# Point defects in crystals that contain antimony compared by distance to the site's neighbours and change in volume per atom

Using VASP 6.6.1 at the PBE level, we computed the distance to the site's neighbours and change in volume per atom of 14 point defects in crystals that contain antimony. The table collects these results.

```
crystal      crystal structure                                                             defect  mean distance to neighbours (Å)  change in volume (%)
CsSbS2                  P2_1/c                                                           12.5% Cl                           3.1948                  3.32
InSb                  wurtzite                                                           12.5% Te                           2.9856                  1.97
SrCu2Sb2                P4/nmm                                                           12.5% Au                           2.8649                  2.08
GaIn2Sb3                 I-4m2                                         Cd-doped, cell of 30 atoms                           2.8569                  0.84
AlGa4Sb5                  Imm2                                                           12.5% Ge                           2.7471                  1.37
In6SbP5                     Pm                                         Pb-doped, cell of 24 atoms                           2.7351                  1.94
CaZn2Sb2                 P-3m1                                         Al-doped, cell of 30 atoms                           2.7273                  0.42
In2SbAs                  P-4m2                      25% Ge, +2% biaxial strain in the (001) plane                           2.6983                 −0.11
AlIn5Sb6                    Cm                                         Zn-doped, cell of 24 atoms                           2.6889                 −2.46
MnNi2Sb                Heusler                                                           12.5% Li                           2.6629                  1.26
AlGaSbAs                  Pmm2  Sn-doped, −3% biaxial strain in the (001) plane, cell of 32 atoms                           2.6178                  0.47
Al2In3Sb4As                 Cm                                         Si-doped, cell of 30 atoms                           2.6125                 −1.08
GaBSb2                     R3m                                                           12.5% Ge                           2.3428                 −3.99
Ag3SbS3                    R3c                                         Si-doped, cell of 28 atoms                           2.1745                 −0.67
```

No crystal in the table exceeds CsSbS2 with 12.5% Cl in change in volume per atom (3.32 %), and none falls below GaBSb2 with 12.5% Ge (−3.99 %). Compare the distance to the site's neighbours with the change in volume per atom: where one is larger, the other is usually larger too.

A counterexample is found in Al-doped CaZn2Sb2 and MnNi2Sb with 12.5% Li: 2.7273 Å against 2.6629 Å in distance to the site's neighbours, so Al-doped CaZn2Sb2 has the larger distance to the site's neighbours, but 0.42 % against 1.26 % in change in volume per atom, so its change in volume per atom is smaller. With a distance to the site's neighbours of 2.6889 Å and 2.6629 Å, Zn-doped AlIn5Sb6 and MnNi2Sb with 12.5% Li are almost alike in this respect. Their change in volume per atom is not: −2.46 % against 1.26 %.